Below you will find 6 crystals of space group R3m that contain lead. Their density, mean nearest-neighbour distance and band gap were computed with r2SCAN in VASP.

| crystal | density (g/cm³) | mean nearest-neighbour distance (Å) | band gap (eV) |
|---|---|---|---|
| Ge2Sn5Pb3 | 6.490 | 2.790 | 0.000 |
| SiSn2Pb | 6.004 | 2.687 | 0.000 |
| Cd2SnPb2Te5 | 7.351 | 3.141 | 0.000 |
| SnPbTeSe | 7.156 | 3.088 | 0.377 |
| Cd2SnPb2Se5 | 7.271 | 2.955 | 0.438 |
| Cd2SnPb2S5 | 6.469 | 2.848 | 0.751 |

Here is a clean group trend in band gap, decreasing at every step: Cd2SnPb2S5 0.751 eV, Cd2SnPb2Se5 0.438 eV, Cd2SnPb2Te5 0.000 eV. Knowing the band gap of one of these crystals tells you little about its mean nearest-neighbour distance. The mean band gap is 0.396 eV for the 3 crystals that contain cadmium and 0.126 eV for all others.